The 9 sheets that contain selenium considered here were each calculated with PBE+D3(BJ), using VASP, and their mean nearest-neighbour distance, energy above the bulk and layer spacing are collected in the table.

| crystal | form | mean nearest-neighbour distance (Å) | energy above the bulk (J/m²) | layer spacing (Å) |
|---|---|---|---|---|
| TaMoSe2S2 | 2 layers | 2.4667 | 0.640 | 6.06 |
| VSe2 | 2 layers | 2.4702 | 0.611 | 6.00 |
| ScBiTeSe2 | 3 layers | 2.8316 | 0.564 | 9.70 |
| YGaSe3 | 2 layers | 2.5393 | 0.517 | 9.60 |
| ZrTiSe2S2 | 2 layers | 2.4968 | 0.503 | 5.83 |
| TaSbSe4 | 2 layers | 2.6186 | 0.457 | 6.20 |
| NbBiSe2S2 | 3 layers | 2.5241 | 0.431 | 5.74 |
| TaSn3Se8 | 2 layers | 2.6555 | 0.383 | 6.06 |
| Cu2TeSe2S2 | 2 layers | 2.3713 | 0.363 | 5.45 |

Crystals with a larger mean nearest-neighbour distance tend to have a larger layer spacing as well, although the trend is not without exceptions. An exception is NbBiSe2S2. Its mean nearest-neighbour distance (2.5241 Å) is larger than that of TaMoSe2S2 (2.4667 Å), yet its layer spacing, 5.74 Å, is smaller than the 6.06 Å of TaMoSe2S2. Although YGaSe3 and NbBiSe2S2 are close in mean nearest-neighbour distance, at 2.5393 Å and 2.5241 Å, their layer spacing differs markedly, being 9.60 Å and 5.74 Å respectively.